# The change in volume per atom and distance to the site's neighbours of point defects in crystals that contain molybdenum

Below, the change in volume per atom and distance to the site's neighbours of 12 point defects in crystals that contain molybdenum are shown. These values were obtained from PBE calculations in the unnamed plane-wave code.

| crystal | crystal structure | defect | change in volume (%) | mean distance to neighbours (Å) |
|---|---|---|---|---|
| W3MoO12 | P4 | 4.17% N | 0.36 | 1.79 |
| WMoO6 | P4/mmm | Nb-doped, cell of 32 atoms | 1.23 | 1.97 |
| ReMoTe2S2 | Imm2 | 12.5% N | -0.77 | 2.00 |
| TaCrMoC3 | P3m1 | 25% V, +1% biaxial strain in the (0001) plane | -0.43 | 2.17 |
| NbMoN2 | P3m1 | Zr-doped, cell of 32 atoms | 0.81 | 2.30 |
| Mo3B | Cmcm | O-doped, cell of 24 atoms | 0.94 | 2.50 |
| Ba2Sr2RuMoO8 | Amm2 | Y-doped, cell of 42 atoms | -0.52 | 2.60 |
| InMo3Te3 | P6_3/m | 8.33% Se | -0.30 | 2.67 |
| Al2Mo | P4/mmm | Ta-doped, cell of 36 atoms | 0.82 | 2.72 |
| WMoSi2Ge2 | Cmmm | Sb-doped, cell of 36 atoms | 1.56 | 2.76 |
| TaWMo2 | Cmm2 | 25% Ti | -0.69 | 2.79 |
| TiMoSi | Ima2 | 25% Ta | 1.47 | 2.97 |

Of all entries, the change in volume per atom of Sb-doped WMoSi2Ge2 is largest (1.56 %). That of ReMoTe2S2 with 12.5% N is smallest (-0.77 %). A clear link between distance to the site's neighbours and change in volume per atom is not seen here. A close pair in distance to the site's neighbours is formed by Sb-doped WMoSi2Ge2 and TaWMo2 with 25% Ti, with 2.76 Å and 2.79 Å. In change in volume per atom they are clearly apart: 1.56 % and -0.69 %.